For this report I calculated the Poisson's ratio and density of 9 crystals that contain gallium with LDA, using CP2K 2026.2, and the results are collected in the table.

| crystal | structure | Poisson's ratio | density (g/cm³) |
|---|---|---|---|
| Ga4TeSeS2 | Pm | 0.3298 | 4.64 |
| Sc2GaInS6 | Cm | 0.2944 | 3.81 |
| AlGaIn2Sb4 | R3m | 0.2796 | 5.47 |
| Ga2InP3 | P3m1 | 0.2619 | 4.49 |
| GaAlP2 | P3m1 | 0.2589 | 3.31 |
| GaAlAs2 | P3m1 | 0.2559 | 4.60 |
| Al3GaSbAs3 | R3m | 0.2554 | 4.34 |
| GaAlN2 | P3m1 | 0.2549 | 4.84 |
| AlGa2Sb3 | I-4m2 | 0.2499 | 5.26 |

I also checked whether the density depends on the Poisson's ratio, but the values in the table show no clear link. Whether all of these crystals can be made is not something calculations of this kind can show, and some are known only on paper.